**Calculated maximum gap near the Fermi level, distance to the site's neighbours and maximum atomic spin moment of point defects in crystals that contain silicon**

Below are 15 point defects in crystals that contain silicon with their maximum gap near the Fermi level, distance to the site's neighbours and maximum atomic spin moment, calculated with r2SCAN using the unnamed plane-wave code.

```
crystal	crystal structure	defect	max. gap near the Fermi level (eV)	mean distance to neighbours (Å)	max. spin moment of an atom (μB)
ZnAg2SiO4	Pc	As-doped, cell of 32 atoms	0.2	2.354	0.2
Si	diamond	Cr-doped, cell of 54 atoms	0.3	2.411	2.6
CdCuAgSiTe4	I-4	V-doped, cell of 40 atoms	0.5	2.593	1.7
MgSiN2	Pna2_1	12.5% Sb	1.0	2.407	0.2
Si2Ge3SnN8	Pm	C-doped, cell of 28 atoms	1.3	1.891	0.4
HfSiO4	I4_1/amd	12.5% V	1.4	2.113	1.0
SiGeO4	C222_1	P-doped, cell of 24 atoms	2.0	2.240	0.4
In2Si2O7	Fd-3m	Zn-doped, cell of 44 atoms	2.7	1.920	0.1
CdSiSnO5	C2/c	Al-doped, cell of 32 atoms	2.8	1.757	0.2
Y2Si2O7	C2/m	Ti-doped, cell of 44 atoms	3.2	2.098	0.7
Si5GeN8	I-4	Ga-doped, cell of 56 atoms	4.0	1.916	0.1
Ca2SiO4	I4/mmm	H-doped, cell of 35 atoms	4.3	1.842	0.1
Si3N4	P31c	Zn-doped, cell of 28 atoms	4.6	1.922	0.4
ZrSiO4	I4_1/a	Ga-doped, cell of 60 atoms	4.7	1.837	0.1
SiO2	I-42d	Ga-doped, cell of 48 atoms	6.2	1.813	0.1
```

The range of maximum gap near the Fermi level runs from 0.2 eV for As-doped ZnAg2SiO4 up to 6.2 eV for Ga-doped SiO2. On the whole, the maximum gap near the Fermi level drops as the distance to the site's neighbours rises, though not in every case.

Ti-doped Y2Si2O7 and C-doped Si2Ge3SnN8 run the other way. The distance to the site's neighbours of Ti-doped Y2Si2O7, at 2.098 Å, is larger than the 1.891 Å of C-doped Si2Ge3SnN8, yet the maximum gap near the Fermi level of Ti-doped Y2Si2O7 is larger, at 3.2 eV against 1.3 eV. Likewise, Zn-doped Si3N4 has a larger distance to the site's neighbours than Al-doped CdSiSnO5, at 1.922 Å against 1.757 Å, and still a larger maximum gap near the Fermi level, at 4.6 eV against 2.8 eV. C-doped Si2Ge3SnN8 and Ga-doped Si5GeN8 are almost level in distance to the site's neighbours, at 1.891 Å and 1.916 Å. In maximum gap near the Fermi level they are well apart, at 1.3 eV and 4.0 eV.